For 15 silver-doped crystals we calculated the gap between filled and empty levels and maximum atomic spin moment with HSE06, using VASP, and the results are collected in the following table. All structures used here had first been relaxed with r2SCAN.

```json
[
  {"crystal": "SrF2", "crystal structure": "fluorite", "defect": "Ag-doped, cell of 24 atoms", "gap between filled and empty levels (eV)": 2.7, "max. spin moment of an atom (μB)": 0.68},
  {"crystal": "LaAlO3", "crystal structure": "R-3c", "defect": "Ag-doped, cell of 40 atoms", "gap between filled and empty levels (eV)": 2.3, "max. spin moment of an atom (μB)": 0.82},
  {"crystal": "ZnSiO3", "crystal structure": "R-3", "defect": "Ag-doped, cell of 40 atoms", "gap between filled and empty levels (eV)": 1.4, "max. spin moment of an atom (μB)": 0.55},
  {"crystal": "ZnSnO3", "crystal structure": "R3c", "defect": "Ag-doped, cell of 40 atoms", "gap between filled and empty levels (eV)": 1.3, "max. spin moment of an atom (μB)": 0.50},
  {"crystal": "MgZnO2", "crystal structure": "P3m1", "defect": "Ag-doped, cell of 36 atoms", "gap between filled and empty levels (eV)": 1.2, "max. spin moment of an atom (μB)": 0.42},
  {"crystal": "MgMoO4", "crystal structure": "P2/c", "defect": "Ag-doped, cell of 24 atoms", "gap between filled and empty levels (eV)": 1.0, "max. spin moment of an atom (μB)": 0.54},
  {"crystal": "Mg3MoN4", "crystal structure": "Pmn2_1", "defect": "Ag-doped, cell of 32 atoms", "gap between filled and empty levels (eV)": 1.0, "max. spin moment of an atom (μB)": 0.25},
  {"crystal": "Mg3Zn5O8", "crystal structure": "Cm", "defect": "Ag-doped, cell of 32 atoms", "gap between filled and empty levels (eV)": 0.9, "max. spin moment of an atom (μB)": 0.36},
  {"crystal": "Si3N4", "crystal structure": "P6_3/m", "defect": "Ag-doped, cell of 42 atoms", "gap between filled and empty levels (eV)": 0.9, "max. spin moment of an atom (μB)": 0.68},
  {"crystal": "Mg7ZnS8", "crystal structure": "Cmmm", "defect": "Ag-doped, cell of 48 atoms", "gap between filled and empty levels (eV)": 0.7, "max. spin moment of an atom (μB)": 0.24},
  {"crystal": "Al2CdSO3", "crystal structure": "R-3m", "defect": "Ag-doped, cell of 28 atoms", "gap between filled and empty levels (eV)": 0.6, "max. spin moment of an atom (μB)": 0.28},
  {"crystal": "MgO", "crystal structure": "rock salt", "defect": "Ag-doped, cell of 32 atoms", "gap between filled and empty levels (eV)": 0.5, "max. spin moment of an atom (μB)": 0.46},
  {"crystal": "CaHf2PbO6", "crystal structure": "Imm2", "defect": "Ag-doped, cell of 40 atoms", "gap between filled and empty levels (eV)": 0.1, "max. spin moment of an atom (μB)": 0.13},
  {"crystal": "CdSnO3", "crystal structure": "R32", "defect": "Ag-doped, cell of 30 atoms", "gap between filled and empty levels (eV)": 0.0, "max. spin moment of an atom (μB)": 0.40},
  {"crystal": "GaN", "crystal structure": "zinc blende", "defect": "Ag-doped, cell of 32 atoms", "gap between filled and empty levels (eV)": 0.0, "max. spin moment of an atom (μB)": 0.36}
]
```

On the whole, the gap between filled and empty levels goes up with the maximum atomic spin moment: where the maximum atomic spin moment is larger, the gap between filled and empty levels tends to be larger too. Not every pair fits. Ag-doped MgO has a maximum atomic spin moment of 0.46 μB and Ag-doped Mg3MoN4 one of 0.25 μB, so the maximum atomic spin moment of Ag-doped MgO is larger, but the gap between filled and empty levels of Ag-doped MgO is smaller: 0.5 eV, compared with 1.0 eV for Ag-doped Mg3MoN4.